Given below: mean nearest-neighbour distance, effective hole mass and minimum direct gap of 12 crystals that contain tellurium. All values were calculated with PBE, using SIESTA 5.4.2.

```json
[
  {"crystal": "SrTe (rock salt)", "mean nearest-neighbour distance (Å)": 3.35, "hole mass (mₑ)": 0.35, "minimum direct gap (eV)": 2.8},
  {"crystal": "Mg5TeSeS3 (R3m)", "mean nearest-neighbour distance (Å)": 2.54, "hole mass (mₑ)": 0.47, "minimum direct gap (eV)": 1.2},
  {"crystal": "SnPb6Te6Se (R3m)", "mean nearest-neighbour distance (Å)": 3.24, "hole mass (mₑ)": 0.15, "minimum direct gap (eV)": 0.7},
  {"crystal": "Zn4Te2SeS (P3m1)", "mean nearest-neighbour distance (Å)": 2.48, "hole mass (mₑ)": 0.25, "minimum direct gap (eV)": 0.4},
  {"crystal": "Mg3CdHg2Te6 (Pm)", "mean nearest-neighbour distance (Å)": 2.83, "hole mass (mₑ)": 0.19, "minimum direct gap (eV)": 0.8},
  {"crystal": "Zn6SnTe6Se (Cm)", "mean nearest-neighbour distance (Å)": 2.70, "hole mass (mₑ)": 0.47, "minimum direct gap (eV)": 0.7},
  {"crystal": "Mg2Pb2Te3Se (Fmm2)", "mean nearest-neighbour distance (Å)": 2.82, "hole mass (mₑ)": 0.46, "minimum direct gap (eV)": 1.4},
  {"crystal": "Mg2Hg3Te4Se (Imm2)", "mean nearest-neighbour distance (Å)": 2.77, "hole mass (mₑ)": 0.13, "minimum direct gap (eV)": 0.5},
  {"crystal": "Li5GaTeN2 (P4/mmm)", "mean nearest-neighbour distance (Å)": 2.13, "hole mass (mₑ)": 0.66, "minimum direct gap (eV)": 0.7},
  {"crystal": "Ba2GeTe3 (P-3m1)", "mean nearest-neighbour distance (Å)": 3.34, "hole mass (mₑ)": 1.89, "minimum direct gap (eV)": 0.6},
  {"crystal": "Mg4ZnTe3S2 (R3m)", "mean nearest-neighbour distance (Å)": 2.61, "hole mass (mₑ)": 0.39, "minimum direct gap (eV)": 1.4},
  {"crystal": "Y2MgTe4 (P-6m2)", "mean nearest-neighbour distance (Å)": 2.89, "hole mass (mₑ)": 0.76, "minimum direct gap (eV)": 1.0}
]
```

SrTe has the largest mean nearest-neighbour distance in the table, 3.35 Å, and Li5GaTeN2 the smallest, 2.13 Å. The minimum direct gap does not follow the mean nearest-neighbour distance in any clear way.